**Crystals of two elements: minimum direct gaps**

We calculated the minimum direct gaps for 11 crystals of two elements using PBEsol in GPAW, and the results are gathered in the table. Keep in mind that the mean atomic mass is simply worked out from the formula and is not an output of the calculations.

```
crystal    structure  mean atomic mass (u)  minimum direct gap (eV)
Ag2O3           Fdd2                  52.7                    0.675
In2Te3          P6_1                 122.5                    0.791
AgBr     zinc blende                  93.9                    0.878
Sr3As2          Fdd2                  82.5                    0.886
ZnSe     zinc blende                  72.2                    1.244
BaS        rock salt                  84.7                    2.096
HgH2          rutile                  67.5                    2.563
MgO         P4_2/mnm                  20.2                    3.397
InF3            P321                  43.0                    3.987
SiO2            P2_1                  20.0                    5.630
CO2             Pccn                  14.7                    5.804
```

As a rough rule in this set, the higher the mean atomic mass, the smaller the minimum direct gap, with some pairs breaking the pattern. The trend does not hold for BaS compared with Ag2O3. Although BaS has the higher mean atomic mass, 84.7 u against 52.7 u, its minimum direct gap of 2.096 eV is larger than the 0.675 eV of Ag2O3. The minimum direct gap spans a range from 0.675 eV for Ag2O3 up to 5.804 eV for CO2, which mark the smallest and largest values in the set.